### Point defects in crystals that contain nitrogen: maximum gap near the Fermi level and distance to the site's neighbours

Calculations with PBE in VASP give the maximum gap near the Fermi level and distance to the site's neighbours of 9 point defects in crystals that contain nitrogen, collected in the table below.

```
crystal    crystal structure                            defect  max. gap near the Fermi level (eV)  mean distance to neighbours (Å)
Sc3GaN4                 Pmm2        Cd-doped, cell of 32 atoms                               1.266                             2.34
Al2GaInN4                 Cm                          12.5% Mg                               1.640                             2.07
Si2GeN4                   Pm        Ce-doped, cell of 28 atoms                               1.392                             2.12
BN                         –  O-doped, sheet, cell of 32 atoms                               4.436                             1.50
Sc2AlN3               I4/mmm                          16.7% Se                               1.623                             2.75
MgZnSi2N4               P2_1                           6.25% C                               2.488                             1.82
AlGa2N3                 P3m1        Si-doped, cell of 24 atoms                               2.149                             1.80
GaN              zinc blende         C-doped, cell of 32 atoms                               1.454                             1.97
InN              zinc blende        Pb-doped, cell of 32 atoms                               0.277                             2.25
```

O-doped BN tops the list for maximum gap near the Fermi level with 4.436 eV, while Pb-doped InN comes last with 0.277 eV. As a rule, the maximum gap near the Fermi level falls as the distance to the site's neighbours rises in this table. Not every pair fits. With a distance to the site's neighbours of 2.75 Å, Sc2AlN3 with 16.7% Se is ahead of Ce-doped Si2GeN4 at 2.12 Å, but its maximum gap near the Fermi level of 1.623 eV is larger than the 1.392 eV of Ce-doped Si2GeN4.